For 14 point defects in crystals that contain selenium, the table gives the gap between filled and empty levels and outward shift of the neighbours that PBEsol calculations in the unnamed plane-wave code yield.

| crystal | crystal structure | defect | gap between filled and empty levels (eV) | mean outward shift of neighbours (Å) |
|---|---|---|---|---|
| InCuSiSe4 | I-4 | In-on-Cu antisite, cell of 35 atoms | 0.55 | 0.5 |
| ZrPtSn2Se4S4 | – | Sn-on-Se antisite (next to 2 Sn and 1 Zr), sheet, cell of 36 atoms | 0.00 | 0.2 |
| Ga2Se3 | I4_1md | Se-on-Ga antisite, cell of 40 atoms | 0.40 | 0.2 |
| Cd2AsPSe6 | – | Se-on-Cd antisite (site 2 of 2), sheet, cell of 30 atoms | 0.69 | 0.1 |
| Sn3Pb3Te2SeS3 | Cm | S-on-Pb antisite (site 2 of 2), cell of 36 atoms | 0.14 | 0.1 |
| SnPb3Se4 | Pmn2_1 | Sn-on-Se antisite (site 2 of 3), cell of 32 atoms | 0.00 | 0.0 |
| MoTeSe | – | Te-on-Se antisite (site 1 of 2), sheet, cell of 36 atoms | 0.03 | 0.0 |
| ZnAlGaSe4 | I-4 | Ga-on-Al antisite, cell of 35 atoms | 1.79 | 0.0 |
| Pb6Te2Se3S | C2/m | Se-on-Pb antisite (site 2 of 2), cell of 36 atoms | 0.31 | 0.0 |
| Ca3SnSe4 | Pmmm | Ca-on-Sn antisite, cell of 32 atoms | 1.24 | 0.0 |
| Zn2SeS | P3m1 | S-on-Se antisite (site 1 of 2), cell of 32 atoms | 1.47 | -0.1 |
| MgCd5Se6 | P3m1 | Cd vacancy (site 4 of 5), cell of 47 atoms | 0.00 | -0.2 |
| HgSe | I-4m2 | Hg vacancy, −0.75% biaxial strain in the (001) plane, cell of 31 atoms | 0.00 | -0.3 |
| Hf2SeS3 | – | Hf vacancy (next to 5 S and 1 Se), sheet, cell of 35 atoms | 1.18 | -0.4 |

Across the table, the outward shift of the neighbours and the gap between filled and empty levels vary without any evident connection.